## Crystals of space group P-3m1: minimum direct gap, volume per atom and formation energy

Below are minimum direct gap, volume per atom and formation energy of 13 crystals of space group P-3m1, calculated with r2SCAN using the unnamed plane-wave code.

| crystal | minimum direct gap (eV) | volume per atom (Å³) | formation energy (eV/atom) |
|---|---|---|---|
| ScGa2InO6 | 3.0 | 11.247 | -2.47 |
| K3NaTe2O8 | 3.3 | 17.344 | -1.51 |
| Hf2SnO6 | 3.7 | 10.818 | -3.00 |
| Cs2RbPb3I9 | 1.7 | 50.796 | -1.29 |
| Ba3HfTi2O9 | 2.7 | 13.317 | -3.49 |
| La2LuAl3O9 | 4.1 | 10.505 | -3.54 |
| Ba3SeS2 | 2.6 | 34.300 | -2.42 |
| Mg2SnS3 | 1.9 | 20.043 | -1.21 |
| ZrSiO4 | 4.4 | 22.413 | -3.02 |
| Mg3Bi2 | 0.4 | 27.912 | -0.31 |
| Zr2TiO6 | 2.4 | 10.400 | -3.46 |
| Cs2RbGe3I9 | 0.6 | 41.721 | -1.04 |
| ZrGe3Sn2O9 | 2.9 | 13.803 | -1.52 |

On the whole, formation energy follows volume per atom: where the volume per atom is larger, the formation energy tends to be higher. Cs2RbPb3I9 and Mg3Bi2 go against this: Cs2RbPb3I9 has the larger volume per atom of the two (50.796 Å³ against 27.912 Å³), yet its formation energy is lower, -1.29 eV/atom against -0.31 eV/atom. Likewise, Ba3SeS2 has a larger volume per atom than Mg2SnS3, 34.300 Å³ compared with 20.043 Å³, while its formation energy is lower, with -2.42 eV/atom for Ba3SeS2 and -1.21 eV/atom for Mg2SnS3.